Results for crystals that contain phosphorus: shear modulus, formation energy and elastic constant C12

Listed are 19 crystals that contain phosphorus with their shear modulus, formation energy and elastic constant C12, as calculated by PBEsol in the unnamed code.

```
crystal	structure	shear modulus (GPa)	formation energy (eV/atom)	C12 (GPa)
InBAsP	R3m	45.89	0.133	48.3
ThNi2P2	P4/nmm	80.08	-1.121	131.0
Al7As6P	R3	40.38	-0.457	47.7
AlIn5As2P4	P3m1	29.35	-0.095	39.3
Al2BiP	P3m1	26.54	-0.115	40.2
Ba2Ag2SbP	P-6m2	29.19	-0.756	43.0
Li4PH	I4_1/a	14.09	-0.534	23.0
K4CdP2	R-3m	8.73	-0.338	10.5
Ta2NbP3	P-62c	53.94	-0.431	142.9
Ga7As3P4	R3	48.76	-0.366	46.1
B4PN3	P3m1	236.69	-0.697	16.7
AlIn3Sb3P	R3m	23.97	-0.097	33.5
MgSnAsP	R3m	20.22	-0.250	43.6
In2BP3	P3m1	31.49	0.106	59.2
In3Sb2P	P3m1	22.13	-0.071	33.4
NbNi4P2	P4_2/mnm	97.61	-0.725	164.5
In4AsP3	P3m1	30.19	-0.195	46.8
AlIn3P3N	P3m1	34.13	-0.134	58.3
Ta2NbP3	P-3m1	84.85	-0.568	111.3
```

The highest shear modulus in the table is found for B4PN3 (236.69 GPa), the lowest for K4CdP2 (8.73 GPa). On the whole, the elastic constant C12 is higher where the shear modulus is higher, although the tendency is not strict. The tendency does not hold for B4PN3 compared with In2BP3. With shear modulus values of 236.69 GPa and 31.49 GPa, their elastic constants C12 are 16.7 GPa and 59.2 GPa, so the elastic constant C12 of B4PN3 is lower. Among the 3 crystals that contain boron, the shear modulus averages 104.69 GPa, against 40.26 GPa among the others.